Listed below are 9 crystals of space group P2_1 that contain sulfur. Their lattice parameter c, volume per atom, Young's modulus and bulk modulus were calculated in UPET 0.3.1 with PET-OMat-S.

| crystal | c (Å) | volume per atom (Å³) | Young's modulus (GPa) | bulk modulus (GPa) |
|---|---|---|---|---|
| Fe2SbAsS2 | 5.905 | 15.587 | 237.20 | 152.8 |
| Ni2TeCS2 | 5.947 | 15.687 | 82.40 | 76.0 |
| Na5AlSe2S2 | 7.904 | 24.540 | 19.59 | 21.6 |
| Ru2Sb2TeS | 6.535 | 20.748 | 183.63 | 117.4 |
| Ni2AsPS2 | 5.631 | 14.839 | 151.22 | 105.7 |
| Co2GeSeS2 | 5.615 | 14.661 | 206.76 | 127.8 |
| Co2SbAsS2 | 5.722 | 15.593 | 197.33 | 123.7 |
| Na5YSe2S2 | 8.120 | 26.319 | 23.41 | 21.6 |
| Ba2SnPbS4 | 6.353 | 31.581 | 34.40 | 25.0 |

Volume per atom and lattice parameter c tend to rise together in this table. Against the trend, Ba2SnPbS4 has a larger volume per atom than Na5AlSe2S2, 31.581 Å³ against 24.540 Å³, while its lattice parameter c of 6.353 Å is smaller than the 7.904 Å of Na5AlSe2S2.

Crystals that contain arsenic (3 of them) average 15.340 Å³ in volume per atom, against 22.256 Å³ for the others. Volume per atom ranges from 14.661 Å³ for Co2GeSeS2 to 31.581 Å³ for Ba2SnPbS4.